**Crystals of space group Pm that contain silicon: mean nearest-neighbour distance and density**

We calculated the mean nearest-neighbour distance and density of 13 crystals of space group Pm that contain silicon. The method was PBE, and the runs were done in VASP. The mean atomic mass is not a calculated result. It follows directly from the formula.

| crystal | mean nearest-neighbour distance (Å) | density (g/cm³) | mean atomic mass (u) |
|---|---|---|---|
| Zr2TiTaSi4 | 2.55 | 6.62 | 65.5 |
| TiNiMo2Si4 | 2.43 | 6.19 | 51.4 |
| NbSi2Ge4Pb | 2.52 | 6.05 | 80.8 |
| Co2PtIrSi4 | 2.31 | 9.65 | 77.2 |
| CoPd2PtSi4 | 2.37 | 8.43 | 72.4 |
| Si3Sn4C | 2.31 | 5.27 | 71.4 |
| CoPdPt2Si4 | 2.38 | 9.67 | 83.5 |
| Ir4Si3Ge | 2.44 | 12.94 | 115.7 |
| NiPdPt6Si8 | 2.41 | 10.83 | 97.5 |
| SiGe2Sn | 2.49 | 4.74 | 73.0 |
| Pt2SiGe | 2.49 | 13.01 | 122.7 |
| Zr2TiPdSi4 | 2.52 | 5.56 | 56.1 |
| WSiO5 | 1.75 | 4.94 | 41.7 |

Now compare the density with the mean atomic mass. Crystals whose density is higher mostly have a higher mean atomic mass too. This is a tendency, not a strict rule. Compare TiNiMo2Si4 with SiGe2Sn. The density is 6.19 g/cm³ for TiNiMo2Si4 and 4.74 g/cm³ for SiGe2Sn. The mean atomic mass is 51.4 u for TiNiMo2Si4 and 73.0 u for SiGe2Sn. So here the trend breaks, since the mean atomic mass of TiNiMo2Si4 is lower. SiGe2Sn is the less dense of the two. This is despite its heavier atoms. The whole reason is volume: 25.60 Å³ per atom for SiGe2Sn, 13.78 Å³ for TiNiMo2Si4. Density is mean atomic mass over volume per atom. In the table, Pt2SiGe has the highest density. That value is 13.01 g/cm³. At the other end sits SiGe2Sn, with 4.74 g/cm³. Take the 5 crystals that contain platinum as one group. Their density averages 10.32 g/cm³. Everything else averages 6.54 g/cm³.